Here are 7 crystals of space group Cm that contain nitrogen with their mean nearest-neighbour distance, formation energy and band gap, calculated with vdW-DF-C09 using SIESTA 5.4.2. The mean atomic mass in the table is not a calculated result. It follows directly from the formula.

| crystal | mean nearest-neighbour distance (Å) | mean atomic mass (u) | formation energy (eV/atom) | band gap (eV) |
|---|---|---|---|---|
| HfWN | 2.121 | 125.4 | −1.0688 | 0.00 |
| TiWN | 2.070 | 81.9 | −1.1692 | 0.00 |
| ZrWN | 2.124 | 96.4 | −1.0630 | 0.00 |
| AlGaIn3N5 | 2.000 | 51.1 | −0.5613 | 0.41 |
| YAl3P2N2 | 2.080 | 32.5 | −1.0585 | 0.74 |
| ScGa5N6 | 1.967 | 39.8 | −0.9968 | 2.04 |
| AlGa5N6 | 1.940 | 38.3 | −0.9701 | 2.16 |

On the whole, the band gap falls as the mean atomic mass rises in this table. ScGa5N6 doesn't follow this. Its mean atomic mass is higher than that of YAl3P2N2 (39.8 u against 32.5 u), yet its band gap, 2.04 eV, is larger than the 0.74 eV of YAl3P2N2. Averaged over the 3 crystals that contain gallium, the band gap comes to 1.54 eV. For the rest it is 0.18 eV.